Calculated densities of states near the Fermi level of crystals of four elements

For 12 crystals of four elements we ran optB88-vdW calculations in VASP 6.6.1. The table shows the resulting densities of states near the Fermi level. Structure relaxation was done beforehand, using PBE. We list the mean atomic mass for reference. It is obtained from the formula alone.

| crystal | structure | mean atomic mass (u) | DOS within 0.2 eV of the Fermi level (states/eV per atom) |
|---|---|---|---|
| CaLaTi2O6 | Fm-3m | 37.1 | 0.27 |
| BaCaAl7Ga | P2 | 43.6 | 0.24 |
| TiCdSO2 | P4/mmm | 44.9 | 0.14 |
| Sr2TaSnO6 | Fm-3m | 57.1 | 0.20 |
| TiSnAs2S2 | Imm2 | 63.4 | 0.54 |
| CaLaTa2O6 | Fm-3m | 63.7 | 0.35 |
| SrMgTa2N4 | I-4m2 | 66.2 | 0.36 |
| TiSnAs2Se2 | Imm2 | 79.1 | 0.70 |
| MgTa2PbN4 | I-4m2 | 81.2 | 0.43 |
| TiZn2Ni2Au | P4mm | 82.2 | 0.76 |
| TaAuPb2O6 | Fm-3m | 88.8 | 0.27 |
| TiSnAs2Te2 | Imm2 | 95.3 | 0.60 |

Crystals with a higher density of states near the Fermi level tend to have a higher mean atomic mass as well, though not in every case. Not every pair follows this. For TiSnAs2S2 the density of states near the Fermi level is 0.54 states/eV per atom and the mean atomic mass is 63.4 u. For TaAuPb2O6 they are 0.27 states/eV per atom and 88.8 u. So the higher density of states near the Fermi level here comes with the lower mean atomic mass. The highest density of states near the Fermi level in the table belongs to TiZn2Ni2Au (0.76 states/eV per atom). The lowest density of states near the Fermi level belongs to TiCdSO2 (0.14 states/eV per atom).